The following table contains calculated values: the elastic constant C12, maximum zone-centre phonon frequency without LO shift, elastic constant C44 and mean nearest-neighbour distance of 11 crystals with the Heusler structure that contain tin, obtained with PET-OMAD-S in UPET 0.3.1.

```
crystal  C12 (GPa)  max. phonon at Γ, no LO shift (cm⁻¹)  C44 (GPa)  mean nearest-neighbour distance (Å)
YCu2Sn       75.88                                186.59         40                               2.8312
YAu2Sn       93.82                                143.13         36                               2.9988
YAg2Sn       77.71                                154.97         37                               2.9911
ScNi2Sn     111.79                                246.53         77                               2.6732
ScPd2Sn     118.04                                209.57         67                               2.8101
YPd2Sn      101.84                                173.80         33                               2.8968
ScInSn2      81.24                                102.06          9                               3.1736
Ni2AgSn     146.17                                212.46         80                               2.6325
LiPd2Sn     115.91                                357.57         57                               2.7058
MgInSn2      52.67                                145.27         11                               3.1818
HfNi2Sn     136.00                                173.44         75                               2.6855
```

A tendency can be seen in the table: a larger mean nearest-neighbour distance mostly comes with a lower elastic constant C44. Compare YAu2Sn with YPd2Sn. The mean nearest-neighbour distance is larger for YAu2Sn (2.9988 Å, against 2.8968 Å), while the elastic constant C44 of YAu2Sn is higher (36 GPa, against 33 GPa).

The mean nearest-neighbour distance is largest for MgInSn2, at 3.1818 Å, and smallest for Ni2AgSn, at 2.6325 Å. The mean nearest-neighbour distance increases at every step of the series YCu2Sn 2.8312 Å, YAg2Sn 2.9911 Å, YAu2Sn 2.9988 Å, in which one element is replaced by the next one down its group.